# Gap between filled and empty levels and maximum atomic spin moment of point defects in crystals that contain nitrogen

The table covers 6 point defects in crystals that contain nitrogen. Each row gives the gap between filled and empty levels and maximum atomic spin moment as calculated with PBEsol0 in the unnamed plane-wave code. Before these calculations, the structures had been relaxed with PBEsol.

| crystal | crystal structure | defect | gap between filled and empty levels (eV) | max. spin moment of an atom (μB) |
|---|---|---|---|---|
| SiGeN2O | P2_1 | B-doped, cell of 30 atoms | 1.519 | 0.37 |
| AlN | zinc blende | C-doped, cell of 54 atoms | 0.000 | 0.39 |
| GaInN2 | P-4m2 | Ga vacancy, −0.5% biaxial strain in the (001) plane, cell of 31 atoms | 1.322 | 0.51 |
| Ge3N4 | Fd-3m | C-doped, cell of 28 atoms | 0.000 | 0.35 |
| Sc3Al3GaIn4BN12 | P3 | In vacancy (site 3 of 4), cell of 23 atoms | 1.846 | 0.65 |
| Sn3N4 | P31c | C-doped, cell of 28 atoms | 2.197 | 0.54 |

There is a tendency for the maximum atomic spin moment to be larger where the gap between filled and empty levels is larger. An exception to this is B-doped SiGeN2O compared with C-doped AlN. Its gap between filled and empty levels is larger (1.519 eV against 0.000 eV), and still its maximum atomic spin moment (0.37 μB) is smaller than that of C-doped AlN (0.39 μB). The maximum atomic spin moment ranges from 0.35 μB for C-doped Ge3N4 up to 0.65 μB for the In vacancy in Sc3Al3GaIn4BN12.